Computed ionisation energy, electron affinity and band gap for a set of films with (010) faces

We begin with a table of 14 films with (010) faces. It shows the ionisation energy, electron affinity and band gap of each crystal, calculated in Quantum ESPRESSO with PBEsol.

| crystal | crystal structure | film | ionisation energy (eV) | electron affinity (eV) | band gap (eV) |
|---|---|---|---|---|---|
| Ta2O5(010) | – | 13 Å, O at the surface | 5.649 | 4.70 | 0.9 |
| AlIn2P3(010) | Imm2 | 6.1 Å | 5.259 | 4.68 | 0.6 |
| Pb4Te2SeS(010) | C2/m | 11.0 Å | 4.507 | 4.33 | 0.2 |
| CuAgS(010) | Pnma | 7.9 Å | 5.499 | 4.14 | 1.4 |
| Ca2Ge2Te3Se3(010) | Cm | 9.6 Å | 4.814 | 3.99 | 0.8 |
| Zn2SeS(010) | Pmc2_1 | 13.4 Å | 5.643 | 3.95 | 1.7 |
| Al2GaAsP2(010) | Imm2 | 3.9 Å | 5.629 | 3.78 | 1.9 |
| Si4GeSn(010) | Imm2 | 8.0 Å, H-capped | 4.444 | 3.67 | 0.8 |
| MgZnO2(010) | Pmmn | 4.2 Å | 5.276 | 3.09 | 2.2 |
| Sr2ICl3(010) | – | 13 Å, I at the surface | 6.669 | 2.85 | 3.8 |
| CsPbBr3(010) | Pnma | 9.1 Å | 5.911 | 2.72 | 3.2 |
| Li2HfO3(010) | C2/c | 13.4 Å | 5.498 | 2.33 | 3.2 |
| YScIn2N4(010) | – | 9 Å, Y at the surface | 3.540 | 2.13 | 1.4 |
| LiBeBO3(010) | P-1 | 11.9 Å | 6.105 | 1.48 | 4.6 |

The table suggests an inverse connection between band gap and electron affinity. Crystals with a larger band gap usually show a smaller electron affinity. The tendency does not hold for every pair. Compare MgZnO2(010) and YScIn2N4(010): MgZnO2(010) has the larger band gap (2.2 eV against 1.4 eV), while its electron affinity is larger (3.09 eV against 2.13 eV). Another exception is found when CuAgS(010) is compared with Si4GeSn(010). The band gap of CuAgS(010) is larger, at 1.4 eV compared with 0.8 eV for Si4GeSn(010), but its electron affinity of 4.14 eV is larger than the value of 3.67 eV for Si4GeSn(010). It is useful to divide the table into two groups. For the 3 crystals that contain sulfur, the mean electron affinity is 4.14 eV. For the other crystals it is 3.22 eV.